## Calculated substitution energy, distance to the site's neighbours and change in volume per atom of point defects in crystals that contain carbon

The following table gives the calculated substitution energy, distance to the site's neighbours and change in volume per atom for each of 7 point defects in crystals that contain carbon. All values were obtained with PET-OMat-S in UPET.

| crystal | crystal structure | defect | substitution energy (eV) | mean distance to neighbours (Å) | change in volume (%) |
|---|---|---|---|---|---|
| Si9GeC4 | Cm | P-doped, cell of 28 atoms | -0.143 | 1.8697 | -0.36 |
| Si5GeSnC5 | P3m1 | Ga-doped, cell of 36 atoms | 0.519 | 2.0911 | 1.26 |
| GeSiC2 | P-4m2 | Sb-doped, cell of 32 atoms | 2.046 | 2.0985 | 1.72 |
| ZrHf2BC2 | P3m1 | Ti-doped, cell of 24 atoms | 0.381 | 2.3155 | -1.73 |
| TiTaC2 | R-3m | P-doped, cell of 28 atoms | 1.435 | 2.3796 | 3.33 |
| Si2Ge3C | P3m1 | Ga-doped, cell of 24 atoms | 0.264 | 2.3845 | 0.16 |
| Ti3NbC4 | R-3m | Cl-doped, cell of 32 atoms | 0.526 | 2.3895 | 2.97 |

A larger change in volume per atom is generally accompanied by a higher substitution energy in this table. The tendency does not hold in every case. Compare P-doped Si9GeC4 and Ti-doped ZrHf2BC2: the former has the larger change in volume per atom (-0.36 % against -1.73 %), but its substitution energy is lower (-0.143 eV against 0.381 eV).

The energies quoted are those of neutral defects, for atoms exchanged with the pure elements.